# Computed gap between filled and empty levels and maximum shift of a host atom for oxygen interstitials in crystals that contain oxygen

Listed below are the gap between filled and empty levels and maximum shift of a host atom of 13 oxygen interstitials in crystals that contain oxygen, as calculated with LDA using VASP.

```json
[
  {"crystal": "SiO2", "crystal structure": "P4_2/mnm", "defect": "O interstitial, cell of 25 atoms", "gap between filled and empty levels (eV)": 5.4, "max. shift of a host atom (Å)": 0.78},
  {"crystal": "MgO", "crystal structure": "rock salt", "defect": "O interstitial, cell of 55 atoms", "gap between filled and empty levels (eV)": 4.4, "max. shift of a host atom (Å)": 0.69},
  {"crystal": "Si3GeO8", "crystal structure": "C2/m", "defect": "O interstitial, cell of 37 atoms", "gap between filled and empty levels (eV)": 4.1, "max. shift of a host atom (Å)": 0.84},
  {"crystal": "TaAlSi2O8", "crystal structure": "I-4m2", "defect": "O interstitial, cell of 25 atoms", "gap between filled and empty levels (eV)": 3.2, "max. shift of a host atom (Å)": 0.50},
  {"crystal": "MgZnO2", "crystal structure": "R-3m", "defect": "O interstitial, −1.6% biaxial strain in the (0001) plane, cell of 29 atoms", "gap between filled and empty levels (eV)": 2.7, "max. shift of a host atom (Å)": 0.63},
  {"crystal": "ZrTiO4", "crystal structure": "Pc", "defect": "O interstitial, cell of 25 atoms", "gap between filled and empty levels (eV)": 2.7, "max. shift of a host atom (Å)": 0.59},
  {"crystal": "TiO2", "crystal structure": "Pbcn", "defect": "O interstitial, cell of 25 atoms", "gap between filled and empty levels (eV)": 2.4, "max. shift of a host atom (Å)": 0.80},
  {"crystal": "Ga3InGeO8", "crystal structure": "Cm", "defect": "O interstitial, cell of 27 atoms", "gap between filled and empty levels (eV)": 1.4, "max. shift of a host atom (Å)": 0.99},
  {"crystal": "HfTiPb2O6", "crystal structure": "Pmm2", "defect": "O interstitial, cell of 31 atoms", "gap between filled and empty levels (eV)": 1.4, "max. shift of a host atom (Å)": 0.72},
  {"crystal": "MgZn3O4", "crystal structure": "P3m1", "defect": "O interstitial, cell of 33 atoms", "gap between filled and empty levels (eV)": 1.0, "max. shift of a host atom (Å)": 0.85},
  {"crystal": "SrTiO3", "crystal structure": "cubic perovskite", "defect": "O interstitial, cell of 41 atoms", "gap between filled and empty levels (eV)": 0.9, "max. shift of a host atom (Å)": 0.31},
  {"crystal": "Ba2TaAlO6", "crystal structure": "P4/mmm", "defect": "O interstitial, cell of 31 atoms", "gap between filled and empty levels (eV)": 0.3, "max. shift of a host atom (Å)": 0.69},
  {"crystal": "WO3", "crystal structure": "P-42_1m", "defect": "O interstitial, cell of 33 atoms", "gap between filled and empty levels (eV)": 0.1, "max. shift of a host atom (Å)": 0.04}
]
```

The gap between filled and empty levels is largest for the O interstitial in SiO2 (5.4 eV) and smallest for the O interstitial in WO3 (0.1 eV). Within this set, the gaps between filled and empty levels and maximum shifts of a host atom show no evident correlation. The mean gap between filled and empty levels amounts to 4.2 eV for the 3 crystals that contain silicon and to 1.7 eV for all other crystals in the table.